Calculations with PBEsol in GPAW gave the band gap and effective hole mass of 18 crystals that contain cadmium. The table shows the results. The formula alone gives the mean atomic mass. No calculation is needed for it.

| crystal | band gap (eV) | hole mass (mₑ) | mean atomic mass (u) |
|---|---|---|---|
| MgCdGe2P4 (I-4) | 1.35 | 0.249 | 50.7 |
| Cd3PbF8 (Pm-3m) | 2.79 | 1.803 | 58.0 |
| LaCd2SbO6 (R-3) | 1.91 | 1.433 | 58.1 |
| MgZn2CdSe2S2 (P2) | 1.50 | 0.347 | 61.2 |
| GaCdSbS4 (I-4) | 0.76 | 0.807 | 61.7 |
| MnCdCu4Si2Se8 (Pm) | 0.48 | 0.234 | 69.3 |
| Cs2ZnCdO3 (Pc) | 0.87 | 1.699 | 70.2 |
| BeCdGe2As4 (I-4) | 0.31 | 0.084 | 70.8 |
| Zn3CdSe3S (R3m) | 1.10 | 0.245 | 72.2 |
| MgZnCd2Se4 (P3m1) | 0.84 | 0.274 | 78.8 |
| CsCd4P3 (P4/mmm) | 0.45 | 0.196 | 84.4 |
| Cd2PbS3 (Cc) | 1.80 | 1.007 | 88.0 |
| CsKCdSe2 (P-4m2) | 0.86 | 1.127 | 88.5 |
| Zn3CdTe2Se2 (Cmm2) | 0.73 | 0.179 | 90.2 |
| Mg2Cd2Te3Se (Fmm2) | 1.32 | 0.281 | 91.9 |
| ZnCdTeSe (P-4m2) | 0.58 | 0.152 | 96.1 |
| Mg3ZnCd4Te8 (I-4m2) | 1.21 | 0.239 | 100.5 |
| Zn2CdHgTe4 (Cm) | 0.45 | 0.102 | 119.3 |

Cd3PbF8 has the largest effective hole mass in the table, 1.803 mₑ. BeCdGe2As4 has the smallest, 0.084 mₑ. The effective hole mass and the band gap tend to rise together. A larger effective hole mass usually goes with a larger band gap. An exception is GaCdSbS4. Its effective hole mass of 0.807 mₑ is larger than the 0.239 mₑ of Mg3ZnCd4Te8. Its band gap of 0.76 eV is smaller than the 1.21 eV of Mg3ZnCd4Te8. A mean effective hole mass of 0.191 mₑ holds for the 5 crystals that contain tellurium. The other crystals have a mean effective hole mass of 0.731 mₑ. These calculations do not show whether all of these crystals can be made. Some exist only on paper.